Calculated values of the band gaps for 13 crystals that contain silver are summarized below. The calculations used LDA as implemented in GPAW. Prior to these calculations, the structures were relaxed with PBE+D3(BJ). Unlike the other columns, the mean atomic mass is fixed by the formula and was not calculated.

```
crystal      structure  mean atomic mass (u)  band gap (eV)
InAgCl4           C2/m                    61            1.6
AgAuCl2O8          R3m                    42            1.1
AgBiP2Se6          R-3                    85            1.0
Ag4I3Cl           P3m1                   106            0.9
GaAgBr4           C2/m                    83            0.8
AgAuI2            P3m1                   140            0.5
LiAgAu2Br8         P-1                    96            0.2
AlAgSeO           Pmm2                    57            0.0
TaAgP2Se6           C2                    82            0.0
VAgP2Se6            C2                    69            0.0
AgAsO2            P4mm                    54            0.0
Ga2Ag2TeSe3       P3m1                    90            0.0
Ag2PH2Cl          Amm2                    47            0.0
```

GaAgBr4 and TaAgP2Se6 have nearly the same mean atomic mass, 83 u and 82 u, but clearly different band gaps, 0.8 eV and 0.0 eV. The band gap does not follow the mean atomic mass in any evident way here. Averaged over the 4 crystals that contain chlorine, the band gap is 0.9 eV. For the remaining crystals, the average is 0.3 eV.